Gap between filled and empty levels and defect formation energy for point defects in crystals that contain tellurium, as calculated

Calculations with PBEsol in VASP 6.6.1 give the gap between filled and empty levels and defect formation energy for the 12 point defects in crystals that contain tellurium in the table below.

```
crystal       crystal structure                                                       defect  gap between filled and empty levels (eV)  defect formation energy (eV)
MgCdTe2                    P3m1                          Cd-on-Mg antisite, cell of 36 atoms                                      1.24                          0.90
Zn4TeSe2S                 P-42m                           S-on-Se antisite, cell of 32 atoms                                      1.00                         -0.20
ZnCdTe2                   I-42d                            Te interstitial, cell of 33 atoms                                      0.84                          1.91
Mg2ZnHg2Te5                  Cm                            Mg interstitial, cell of 31 atoms                                      0.80                         -0.40
Mg2Zn4Te3S3                P3m1             S-on-Te antisite (site 2 of 3), cell of 36 atoms                                      0.73                         -0.90
Cd2TeSe                      Cm                             O interstitial, cell of 25 atoms                                      0.42                         -0.44
SrBi2Te4                      –            Te vacancy (6-fold site), sheet, cell of 27 atoms                                      0.03                          2.48
Ge3TeSeS                     Cm                             O interstitial, cell of 25 atoms                                      0.00                         -0.54
Zn2TeS                      R3m          Zn vacancy (next to 3 S and 1 Te), cell of 27 atoms                                      0.00                          1.92
Pb4TeSe3                  Pm-3m                            Cu interstitial, cell of 33 atoms                                      0.00                          0.81
Al8Te4SeS3                    –            Al vacancy (site 3 of 4), sheet, cell of 31 atoms                                      0.00                          1.06
Sn4Pb2Te3Se3               P2/m  Te-on-Pb antisite (next to 2 Se and 4 Te), cell of 24 atoms                                      0.00                          1.42
```

With defect formation energies of 1.91 eV and 1.92 eV, the Te interstitial in ZnCdTe2 and the Zn vacancy in Zn2TeS are almost alike in this respect, yet the gap between filled and empty levels is 0.84 eV for the one and 0.00 eV for the other. For these crystals, the gap between filled and empty levels does not rise or fall in any regular way with the defect formation energy. Of the crystals in the table, 3 contain magnesium. Their mean gap between filled and empty levels is 0.92 eV, while that of the others is 0.25 eV.

Each defect is neutral, and its energy assumes that atoms are exchanged with the pure elements.